Here are 7 point defects in crystals that contain nickel, each with its distance to the site's neighbours and change in volume per atom. The numbers come from calculations with PET-OMat-S, run in UPET.

```
crystal    crystal structure                      defect  mean distance to neighbours (Å)  change in volume (%)
MnNiHO3               Cmc2_1  Ag-doped, cell of 24 atoms                             2.16                   1.9
CoNiO2                  R-3m  Sb-doped, cell of 28 atoms                             2.30                   4.5
Ni                       fcc  Ta-doped, cell of 27 atoms                             2.52                   2.3
FeNi                    P4mm                    12.5% Al                             2.53                   0.8
AlNi               CsCl type  Li-doped, cell of 32 atoms                             2.54                   0.6
Fe2Co3Ni3               Pmmm                    8.33% Pt                             2.56                   1.7
FeNiPdPt                Pmmm                    12.5% Ga                             2.70                   0.3
```

Sb-doped CoNiO2 has the largest change in volume per atom in the table. The smallest belongs to FeNiPdPt with 12.5% Ga. Look down the table, and a pattern appears. A larger distance to the site's neighbours generally goes with a smaller change in volume per atom. Sb-doped CoNiO2 and Ag-doped MnNiHO3 go against this tendency. Sb-doped CoNiO2 has the larger distance to the site's neighbours, 2.30 Å against 2.16 Å. Yet its change in volume per atom is larger, 4.5 % against 1.9 %. Crystals that contain iron number 3 here. They have a mean change in volume per atom of 0.9 %, while the others have one of 2.3 %. Ta-doped Ni and Li-doped AlNi have nearly the same distance to the site's neighbours, 2.52 Å and 2.54 Å. Their change in volume per atom differs clearly, 2.3 % against 0.6 %.